## Calculated Poisson's ratio, volume per atom, elastic constant C12 and elastic constant C33 of crystals of space group P4/mmm

The Poisson's ratio, volume per atom, elastic constant C12 and elastic constant C33 were calculated for 16 crystals of space group P4/mmm. The method is PET-OMAD-S. The program is UPET.

```
crystal    Poisson's ratio  volume per atom (Å³)  C12 (GPa)  C33 (GPa)
Al5GaN6             0.1873                  8.49       19.9        414
TaMoN2              0.3703                 10.22      361.9        640
ZrSiN2              0.3138                 11.05      108.9        339
Co2RuSi3            0.3330                 11.06      211.1        414
HfTaCN              0.2641                 11.18      245.3        577
ZrAlC2              0.2716                 11.50      117.0        342
ZrHfN2              0.2604                 11.57      224.8        565
TiTa2Ru3            0.3619                 15.00      148.8        301
Ta2Al5Pt            0.2904                 15.76      154.9        227
Li6MgZn             0.3272                 17.83        3.7         23
CaMg2SbN            0.1815                 18.26       60.9        146
Sc2GaAg             0.3200                 18.84       30.7        111
LiBi                0.3245                 23.09       13.5         53
GaInTe2             0.3314                 26.86       39.8         81
LaSc2S4I            0.3819                 29.95       53.9         64
Cs2AgSbI6           0.3005                 42.12       10.7         31
```

The largest value of the elastic constant C33 is 640 GPa, for TaMoN2. The smallest is 23 GPa, for Li6MgZn. Crystals with a higher elastic constant C33 mostly have a smaller volume per atom.

Compare ZrHfN2 and ZrSiN2. ZrHfN2 has a higher elastic constant C33, 565 GPa against 339 GPa. Yet its volume per atom is larger, 11.57 Å³ against 11.05 Å³. The mean elastic constant C33 is 447 GPa for the crystals that contain nitrogen. There are 6 of them. The mean for all other crystals is 165 GPa.